A comparison of maximum shift of a host atom, outward shift of the neighbours and defect formation energy across vanadium vacancies

This table collects calculated maximum shift of a host atom, outward shift of the neighbours and defect formation energy for 7 vanadium vacancies. The calculations were carried out in SevenNet 0.13.0 with SevenNet-0.

```
crystal  crystal structure                                                              defect  max. shift of a host atom (Å)  mean outward shift of neighbours (Å)  defect formation energy (eV)
VCoSi                I-4m2  V vacancy, −1% biaxial strain in the (001) plane, cell of 23 atoms                            0.5                                 -0.55                         1.448
VPtSi         half-Heusler                                         V vacancy, cell of 23 atoms                            0.1                                 -0.06                         0.588
VPt3            Cu3Au type                                         V vacancy, cell of 31 atoms                            0.0                                  0.01                         0.268
V4GeS8               F-43m                                         V vacancy, cell of 25 atoms                            0.1                                  0.02                         2.890
VWS4                     –                                  V vacancy, sheet, cell of 35 atoms                            0.1                                  0.05                         4.423
TaNbVN3                P-6                                         V vacancy, cell of 35 atoms                            0.1                                  0.09                         2.756
Ta2VC3              I4/mmm                                         V vacancy, cell of 29 atoms                            0.1                                  0.10                         3.519
```

Of the crystals in the table, the V vacancy in VWS4 has the highest defect formation energy (4.423 eV) and the V vacancy in VPt3 has the lowest defect formation energy (0.268 eV). The data suggest that the defect formation energy tends to increase with the outward shift of the neighbours, even if not every crystal follows this. One exception concerns the V vacancy in VPt3 and the V vacancy in VCoSi. The outward shift of the neighbours is larger for the V vacancy in VPt3 (0.01 Å) than for the V vacancy in VCoSi (-0.55 Å), while the defect formation energy of the V vacancy in VPt3, at 0.268 eV, is lower than that of the V vacancy in VCoSi, at 1.448 eV.